For 14 crystals that contain phosphorus, the maximum atomic spin moments below were calculated with LDA using CP2K. Before these calculations, each structure was relaxed with rev-vdW-DF2. Mean atomic mass is derived from composition and is not a calculated result.

| crystal | structure | mean atomic mass (u) | max. spin moment of an atom (μB) |
|---|---|---|---|
| VInP2Cl2 | Pm | 49.77 | 2.10 |
| CrAgP2Se6 | C2 | 69.56 | 0.00 |
| CrPI | R3m | 69.96 | 2.55 |
| MnPSe3 | R-3 | 64.56 | 4.51 |
| MnSnP2S6 | C2 | 42.80 | 4.57 |
| CrPSe4 | C2/m | 66.48 | 3.17 |
| CrPI | P-6m2 | 69.96 | 4.05 |
| Mn2PCl | P3m1 | 44.08 | 3.88 |
| Cr2PIBr2 | Pmm2 | 70.28 | 3.59 |
| CrPS4 | C2/m | 35.20 | 3.11 |
| CrCuP2S6 | C2 | 36.98 | 0.00 |
| CrPTe3 | C2/m | 93.15 | 3.26 |
| Mn2BiP2 | P6_3/mmc | 76.16 | 2.80 |
| Mn2PBr | P3m1 | 55.19 | 3.93 |

With almost equal maximum atomic spin moment, 3.17 μB for CrPSe4 and 3.11 μB for CrPS4, the two differ clearly in mean atomic mass: 66.48 u against 35.20 u. The maximum atomic spin moment and the mean atomic mass show no clear relation in this table. Mean maximum atomic spin moment: 3.94 μB for the 5 crystals that contain manganese, 2.43 μB for the rest.